Minimum direct gap and effective hole mass across crystals of two elements

For 6 crystals of two elements, the minimum direct gap and effective hole mass were calculated with PBEsol, using FLEUR MaX-R8.1. The results are collected in the table that follows. The crystal structures used here had previously been relaxed with PBE+D3(BJ). The mean atomic mass is included for reference. It depends only on the formula and not on any calculation.

```
crystal	minimum direct gap (eV)	hole mass (mₑ)	mean atomic mass (u)
HgS (P3_221)	1.3	1.0	116
Sc2Se3 (R-3m)	1.7	0.7	65
HgTe (P3_221)	0.6	0.9	164
WSe2 (P6_3/mmc)	1.6	0.8	114
MoS2 (R3m)	1.8	0.7	53
MoS2 (P6_3/mmc)	1.7	0.7	53
```

Broadly speaking, mean atomic mass and minimum direct gap move in opposite directions in this table. Among these crystals, MoS2 (R3m) has the largest minimum direct gap, at 1.8 eV, and HgTe the smallest, at 0.6 eV.